## Calculated values of mean nearest-neighbour distance, density and formation energy across crystals of space group I4/mcm

For 10 crystals of space group I4/mcm, we report the mean nearest-neighbour distance, density and formation energy as obtained from calculations with PBEsol, run in VASP 6.6.1.

```
crystal  mean nearest-neighbour distance (Å)  density (g/cm³)  formation energy (eV/atom)
Th2Ge                                 3.0797            11.09                     -0.6141
AlPd3                                 2.5530            10.06                     -0.6528
BaPbO3                                2.2837             8.34                     -1.7928
Nb2B                                  2.4549             8.11                     -0.4967
GaInO3                                1.9892             7.13                     -1.5643
GaInSe3                               2.5923             6.03                     -0.0866
GaInSe2                               2.6141             5.80                     -0.4673
GaInS3                                2.4437             4.72                     -0.1856
Sr5Si3                                3.0563             3.49                     -0.4266
SiS2                                  2.3080             3.01                      0.1290
```

Among the crystals listed, the highest formation energy belongs to SiS2 (0.1290 eV/atom) and the lowest formation energy to BaPbO3 (-1.7928 eV/atom). As a rule, though not without exceptions, the crystals whose formation energy is higher are those whose density is lower. One departure from this trend is Th2Ge: its formation energy of -0.6141 eV/atom is higher than that of BaPbO3 (-1.7928 eV/atom), yet its density, 11.09 g/cm³, is higher than the 8.34 g/cm³ of BaPbO3.